The following table gives the linear thermal expansion coefficient at 300 K, effective electron mass and minimum direct gap of 6 crystals that contain selenium. Every value in it was calculated with LDA in Quantum ESPRESSO.

| crystal | linear thermal expansion at 300 K (×10⁻⁶/K) | electron mass (mₑ) | minimum direct gap (eV) |
|---|---|---|---|
| Na2Se (antifluorite) | 24.43 | 0.22 | 2.0 |
| MgSe (rock salt) | 16.06 | 0.28 | 2.6 |
| BeSe (zinc blende) | 6.51 | 0.34 | 4.4 |
| CaSe (rock salt) | 13.60 | 0.35 | 2.7 |
| SrSe (rock salt) | 13.33 | 0.36 | 2.5 |
| BaSe (rock salt) | 12.68 | 0.38 | 1.9 |

On the whole, crystals with a larger effective electron mass have a smaller linear thermal expansion coefficient at 300 K, though the rule is not strict. Not every pair fits. For SrSe and BeSe the effective electron mass is 0.36 mₑ and 0.34 mₑ, the linear thermal expansion coefficient at 300 K 13.33 ×10⁻⁶/K and 6.51 ×10⁻⁶/K, so SrSe has the larger linear thermal expansion coefficient at 300 K in spite of its larger effective electron mass.